**Crystals that contain antimony: computed formation energy, density and volume per atom**

Listed below are the formation energy, density and volume per atom of 12 crystals that contain antimony. The values were calculated with VASP at the PBEsol level. The values of the mean atomic mass are derived from the composition alone and are not results of the calculations.

| crystal | structure | formation energy (eV/atom) | density (g/cm³) | mean atomic mass (u) | volume per atom (Å³) |
|---|---|---|---|---|---|
| Ni3Ag3Sb2 | P4mm | 0.02 | 9.924 | 93 | 15.544 |
| InBiSb | P6_3/mmc | 0.05 | 8.677 | 149 | 28.424 |
| In2BiSb | P2_1/m | 0.00 | 8.180 | 140 | 28.439 |
| HfVAl2Sb2 | F222 | −0.18 | 7.908 | 88 | 18.441 |
| Cr6Sb5P | R32 | 0.07 | 7.312 | 79 | 18.011 |
| SrSbNO2 | I4/mcm | −1.45 | 6.504 | 51 | 13.041 |
| Sb3Se4Br | C2/m | −0.36 | 5.949 | 95 | 26.553 |
| Na7Pt4Sb | R3 | 0.04 | 5.805 | 89 | 25.575 |
| SbTe | P6_3/mmc | 0.23 | 5.551 | 125 | 37.300 |
| ScAlSb2O6 | R3m | −2.32 | 5.333 | 41 | 12.811 |
| Ga4SbAsP2 | Pm | −0.25 | 4.926 | 67 | 22.650 |
| Al8Ga2Sb5AsP4 | C2 | −0.24 | 3.899 | 58 | 24.764 |

The volumes per atom range from 12.811 Å³ for ScAlSb2O6 to 37.300 Å³ for SbTe. A broad positive correlation between volume per atom and mean atomic mass is observed, with a larger volume per atom mostly going together with a higher mean atomic mass. An exception is provided by Al8Ga2Sb5AsP4 and Ni3Ag3Sb2: Al8Ga2Sb5AsP4 has the larger volume per atom (24.764 Å³ against 15.544 Å³), yet its mean atomic mass is lower (58 u against 93 u).